Computed mean nearest-neighbour distance, layer spacing and energy above the bulk for sheets that contain tin

Calculations with PET-MAD-S 1.6+D3(BJ), run in UPET, provide the mean nearest-neighbour distance, layer spacing and energy above the bulk of the 11 sheets that contain tin below.

| crystal | form | mean nearest-neighbour distance (Å) | layer spacing (Å) | energy above the bulk (J/m²) |
|---|---|---|---|---|
| SnS2 | 5 layers | 2.57 | 5.92 | 0.3 |
| SnSeS | 2 layers | 2.62 | 6.10 | 0.3 |
| SnSe2 | 2 layers | 2.71 | 6.19 | 0.3 |
| Sn2Se3S | 3 layers | 2.65 | 6.12 | 0.3 |
| Sn2SeS3 | 2 layers | 2.59 | 6.04 | 0.3 |
| HfSnSe4 | 2 layers | 2.68 | 6.23 | 0.3 |
| SnO | 2 layers | 2.11 | 5.78 | 0.3 |
| SnO2 | 5 layers | 2.09 | 4.45 | 0.4 |
| GeSnSe2S2 | 4 layers | 2.52 | 5.99 | 0.4 |
| GeSnSb4Te8 | 2 layers | 2.97 | 14.17 | 0.4 |
| SnF4 | 3 layers | 1.95 | 3.91 | 0.5 |

The layer spacing ranges from 3.91 Å for SnF4 to 14.17 Å for GeSnSb4Te8. As a rule, the mean nearest-neighbour distance is larger where the layer spacing is larger, with some exceptions. Compared with SnSe2, HfSnSe4 has a larger layer spacing (6.23 Å against 6.19 Å) and still a mean nearest-neighbour distance that is smaller (2.68 Å against 2.71 Å).